Calculations with PBEsol+D4 in the unnamed plane-wave code gave the densities of 14 crystals of two elements. The table shows the results. The mean atomic mass is set by the formula of each crystal. The calculations do not affect it.

| crystal | structure | density (g/cm³) | mean atomic mass (u) |
|---|---|---|---|
| FePt | P4/mmm | 15.75 | 125.46 |
| HfPd | CsCl type | 13.45 | 142.46 |
| InPd | CsCl type | 10.93 | 110.62 |
| PbSe | rock salt | 8.56 | 143.09 |
| ZrC | rock salt | 6.79 | 51.62 |
| LaSb | rock salt | 6.56 | 130.34 |
| GaN | wurtzite | 6.22 | 41.87 |
| AlNi | Cmmm | 6.18 | 42.84 |
| FeO | rock salt | 6.07 | 35.92 |
| CdTe | zinc blende | 5.97 | 120.00 |
| LaS | rock salt | 5.90 | 85.48 |
| TiO | NiAs type | 5.71 | 31.93 |
| AlN | rock salt | 4.18 | 20.49 |
| Al2O3 | P-3m1 | 2.98 | 20.39 |

The density is highest for FePt, at 15.75 g/cm³. It is lowest for Al2O3, at 2.98 g/cm³. In most cases, a higher density comes with a higher mean atomic mass. An exception is FePt. Its density of 15.75 g/cm³ is higher than the 8.56 g/cm³ of PbSe. Its mean atomic mass of 125.46 u is lower than the 143.09 u of PbSe. PbSe is less dense than FePt, although its atoms are heavier. The reason is that they take up more room: 27.8 Å³ per atom against 13.2 Å³.